**Crystals that contain molybdenum: elastic constant C44, elastic constant C13, Poisson's ratio and elastic constant C33**

Here we collect 7 crystals that contain molybdenum. For each, the elastic constant C44, elastic constant C13, Poisson's ratio and elastic constant C33 were calculated with PBEsol, using GPAW 26.7.0.

| crystal | C44 (GPa) | C13 (GPa) | Poisson's ratio | C33 (GPa) |
|---|---|---|---|---|
| HfMoN2F2 (P-4m2) | 50.82 | 116.56 | 0.3378 | 451 |
| Ti2RuMo (P4/mmm) | 76.89 | 135.53 | 0.3246 | 342 |
| NiRu2Mo (P-6m2) | 113.37 | 189.71 | 0.3136 | 494 |
| MoSi2 (P6_222) | 148.36 | 129.71 | 0.2099 | 441 |
| TaMoC2 (P4/mmm) | 166.01 | 133.42 | 0.2456 | 739 |
| TaMoC2 (P-6m2) | 174.35 | 165.09 | 0.2627 | 825 |
| WMoSiC (P3m1) | 225.29 | 195.83 | 0.2515 | 569 |

There is a general tendency for the elastic constant C44 to be lower in crystals whose Poisson's ratio is higher. Not every pair follows this. Although TaMoC2 (P-6m2) has a higher Poisson's ratio than MoSi2 (0.2627 against 0.2099), its elastic constant C44 is higher (174.35 GPa against 148.36 GPa). For the 3 crystals that contain carbon, the mean Poisson's ratio comes to 0.2533. The remaining crystals average 0.2965.